## Minimum direct gaps in a set of crystals of space group Pm that contain sulfur

In the following table I have gathered the minimum direct gaps of 10 crystals of space group Pm that contain sulfur, which were obtained from PBE calculations carried out in VASP. While the other values come from the calculations, the mean atomic mass is fixed by the formula of each crystal.

```
crystal      minimum direct gap (eV)  mean atomic mass (u)
In4Te2SeS                      1.100                   103
MgCd5Te3S3                     0.637                    89
Cd8TeSe3S4                     0.174                    87
Ga4Te2SeS                      1.173                    81
Zn3GeTeSe2S                    1.309                    73
Zn7HgSe4S4                     1.011                    69
Al4Te2SeS                      1.547                    59
Mg3Zn4CdS8                     2.200                    44
KNaH2S2                        2.888                    21
Li2H2SO                        3.533                    11
```

In most cases, the crystals with a larger minimum direct gap are the ones whose mean atomic mass is lower, so the two properties tend to change in opposite directions. When In4Te2SeS and Cd8TeSe3S4 are compared, the tendency is reversed: In4Te2SeS has the larger minimum direct gap, 1.100 eV against 0.174 eV, yet its mean atomic mass is higher, 103 u against 87 u.

This is not the only exception, as the values for Ga4Te2SeS and Zn7HgSe4S4 show too: at 1.173 eV, the minimum direct gap of Ga4Te2SeS is larger than the 1.011 eV of Zn7HgSe4S4, but the mean atomic mass of Ga4Te2SeS, 81 u, is higher than the 69 u of Zn7HgSe4S4. A mean minimum direct gap of 0.990 eV is found for the 6 crystals that contain tellurium, against 2.408 eV for all the others. Moving down the group in Al4Te2SeS 1.547 eV, Ga4Te2SeS 1.173 eV, In4Te2SeS 1.100 eV, where only one element is varied, the minimum direct gap becomes smaller with each step.